Here we have 8 crystals of space group P3m1 that contain tin, and the table gives their Poisson's ratio and mean nearest-neighbour distance as we calculate them with MACE-MPA-0 in MACE.

| crystal | Poisson's ratio | mean nearest-neighbour distance (Å) |
|---|---|---|
| Si4Ge2SnC3 | 0.4016 | 2.1498 |
| AuPd2SnSb | 0.4602 | 2.7303 |
| CuAg2Sn | 0.4028 | 2.7712 |
| InAuPdSn | 0.3881 | 2.7827 |
| CuAgAu4Sn6 | 0.3949 | 2.7998 |
| MgSnPbS3 | 0.3061 | 2.8094 |
| MgSnPbSe3 | 0.3060 | 2.9263 |
| MgSnPbTe3 | 0.2768 | 3.1228 |

The Poisson's ratio runs from 0.2768 for MgSnPbTe3 up to 0.4602 for AuPd2SnSb. When the Poisson's ratio goes up, the mean nearest-neighbour distance mostly goes down. Not every pair follows it. AuPd2SnSb has a Poisson's ratio of 0.4602 and Si4Ge2SnC3 one of 0.4016, but the mean nearest-neighbour distance of AuPd2SnSb is 2.7303 Å, which is larger than the 2.1498 Å of Si4Ge2SnC3. Si4Ge2SnC3 and CuAg2Sn have almost the same Poisson's ratio, 0.4016 and 0.4028, but their mean nearest-neighbour distance differs clearly: 2.1498 Å against 2.7712 Å.

These results leave open whether every crystal in the list can be made, and some of them exist only on paper.